We calculated the volume per atom, band gap and density of 10 crystals of space group P-4m2 that contain tellurium with rev-vdW-DF2 in CP2K and give the results in the table. The column for mean atomic mass is taken from the formula alone.

| crystal | volume per atom (Å³) | mean atomic mass (u) | band gap (eV) | density (g/cm³) |
|---|---|---|---|---|
| HgCdTe2 | 36.53 | 142 | 0.0 | 6.457 |
| InCuTe2 | 31.37 | 108 | 0.0 | 5.738 |
| Hg2TeSe | 33.82 | 152 | 0.0 | 7.460 |
| AgInTe2 | 34.94 | 119 | 0.0 | 5.677 |
| Pb2TeSe | 45.50 | 155 | 0.2 | 5.666 |
| Cd2TeSe | 32.81 | 108 | 0.3 | 5.459 |
| ZnCdTe2 | 32.71 | 108 | 0.6 | 5.496 |
| Zn2TeSe | 26.43 | 84 | 0.7 | 5.298 |
| Zn2TeS | 24.57 | 73 | 0.7 | 4.907 |
| LiInTe2 | 33.33 | 94 | 0.7 | 4.695 |

Crystals with a higher mean atomic mass mostly have a larger volume per atom as well, though not in every case. One case against the tendency: InCuTe2 has a mean atomic mass of 108 u and LiInTe2 one of 94 u, but the volume per atom of InCuTe2 (31.37 Å³) is smaller than that of LiInTe2 (33.33 Å³).